## Calculated band gaps for crystals of space group Cm

Computed values of the band gaps are given for 6 crystals of space group Cm. We used LDA within GPAW 26.7.0. The crystal structures were relaxed beforehand with PBE+D3(BJ). Unlike the other columns, the mean atomic mass comes from the formula.

| crystal | mean atomic mass (u) | band gap (eV) |
|---|---|---|
| MgZn2Si3N6 | 26.95 | 1.03 |
| Ta2PtP3F3 | 78.54 | 0.47 |
| In6TeSe2S3 | 89.22 | 0.18 |
| ZrHf3Te4Se2S2 | 113.26 | 0.00 |
| ScInTe3 | 108.52 | 0.00 |
| AlInTeSe2 | 85.47 | 0.00 |

We observe an inverse trend between the band gap and the mean atomic mass. Exceptions may occur. In6TeSe2S3 and AlInTeSe2 form an exception. In6TeSe2S3 leads in band gap, with 0.18 eV against 0.00 eV. Its mean atomic mass is higher nonetheless, with 89.22 u against 85.47 u.

Calculations of this kind do not establish that each crystal can be made. Some of these crystals exist only on paper.